Listed below are 9 films that contain platinum with their surface energy and work function, all calculated with PBE using VASP 6.6.1.

| crystal | crystal structure | film | surface energy (J/m²) | work function (eV) |
|---|---|---|---|---|
| GaHg2PtPb2(11-20) | R-3m | 7.1 Å | 0.41 | 4.009 |
| PtBi2(100) | I4/mmm | 6.8 Å | 0.54 | 4.338 |
| PdPtGe2(100) | Pmn2_1 | 3.7 Å | 0.74 | 4.830 |
| Al2Pt(110) | antifluorite | 12.6 Å | 1.31 | 4.489 |
| PdPt(101) | P4/mmm | 9.1 Å | 1.42 | 5.452 |
| PtRh(101) | P4/mmm | 6.8 Å | 1.78 | 5.382 |
| FePt(10-10) | R-3m | 3.9 Å | 1.79 | 4.873 |
| Cu2Pt(100) | C2/m | 4.0 Å | 1.79 | 4.936 |
| NiPtRu2(110) | P4mm | 5.7 Å | 2.47 | 5.008 |

The work function ranges from 4.009 eV for GaHg2PtPb2(11-20) to 5.452 eV for PdPt(101). A higher surface energy mostly goes with a larger work function in this table. FePt(10-10) and PdPt(101) are one exception to this tendency: FePt(10-10) has the higher surface energy (1.79 J/m² against 1.42 J/m²), yet its work function is smaller (4.873 eV against 5.452 eV).